Calculated longitudinal speed of sound, mean nearest-neighbour distance and Poisson's ratio for crystals that contain antimony

The table below lists the longitudinal speed of sound, mean nearest-neighbour distance and Poisson's ratio of 8 crystals that contain antimony. I calculated all values with PET-OMAD-S+D3(BJ) in UPET.

```
crystal              longitudinal speed of sound (km/s)  mean nearest-neighbour distance (Å)  Poisson's ratio
In4SbAs2P (P-42m)                                  3.98                               2.5946             0.31
CsRbAgSbCl6 (F-43m)                                3.52                               2.8116             0.34
Al7Sb2As5 (R3m)                                    5.19                               2.4679             0.29
In6Sb2AsP3 (P31m)                                  4.01                               2.5784             0.33
Ga4InSb5 (I-4m2)                                   3.79                               2.6351             0.30
Ir2SbAsS2 (P2_1)                                   5.29                               2.3750             0.26
AlGaInSb3 (Cm)                                     3.94                               2.6468             0.30
Ga2In2SbAsP2 (Cm)                                  4.32                               2.4459             0.31
```

As a rule of thumb, the mean nearest-neighbour distance and the longitudinal speed of sound pull in opposite directions here: where the mean nearest-neighbour distance is larger, the longitudinal speed of sound tends to be lower. The tendency does not hold for Al7Sb2As5 compared with Ga2In2SbAsP2. Although the mean nearest-neighbour distance of Al7Sb2As5 is larger (2.4679 Å against 2.4459 Å), its longitudinal speed of sound, 5.19 km/s, is higher than the 4.32 km/s of Ga2In2SbAsP2. Whether each of these crystals can be made is not something these calculations reveal, and some of them are known only on paper.